**Results of a calculation of band gaps for crystals that contain tin**

In a series of FLEUR calculations with PBE, the band gaps were determined for 8 crystals that contain tin, and the table summarizes the outcome. The geometries entering the calculations had been obtained earlier by relaxation with rev-vdW-DF2. No calculation was needed for the mean atomic mass, which is obtained directly from the chemical formula.

```
crystal      structure  band gap (eV)  mean atomic mass (u)
SnO             Cmc2_1           1.30                 67.35
SnPbO2          P4/nmm           0.64                 89.48
Sn2SeS          P2_1/m           0.63                 87.11
GeSnSe2         Pmn2_1           0.47                 87.32
Si2Ge2SnC         P3m1           0.00                 55.36
Mo3Sn2Pb2C3       P3m1           0.00                 97.57
Ge2SnPb2C         P3m1           0.00                115.06
ZnSnO2            P4mm           0.00                 54.02
```

The 3 crystals that contain carbon have a mean band gap of 0.00 eV, while the remaining crystals average 0.61 eV. Comparing the band gap with the mean atomic mass, we find no consistent pattern in these data.